Calculated volume per atom and formation energy for crystals of two elements

This table lists the volume per atom and formation energy of 8 crystals of two elements, as calculated with PW91 in VASP. The mean atomic mass is not a calculated result but follows from the formula.

| crystal | structure | mean atomic mass (u) | volume per atom (Å³) | formation energy (eV/atom) |
|---|---|---|---|---|
| WO3 | P4/nmm | 58.0 | 14.34 | -2.248 |
| Hf3N4 | I-43d | 84.5 | 15.57 | -1.533 |
| SiS2 | I-42d | 30.7 | 23.04 | -0.638 |
| OsS2 | rutile | 84.8 | 17.78 | -0.199 |
| SiGe | Cm | 50.4 | 22.13 | 0.025 |
| SiGe | wurtzite | 50.4 | 22.10 | 0.049 |
| SiGe2 | I4/mmm | 57.8 | 19.00 | 0.442 |
| Si2Sn | antifluorite | 58.3 | 23.73 | 0.756 |

The table shows a tendency for a higher formation energy to go along with a larger volume per atom. Compared with SiS2, SiGe2 has the higher formation energy (0.442 eV/atom against -0.638 eV/atom), yet its volume per atom, at 19.00 Å³ against 23.04 Å³, is smaller. Of the crystals in the table, 5 contain silicon. Their mean formation energy is 0.127 eV/atom, while the remaining ones average -1.327 eV/atom.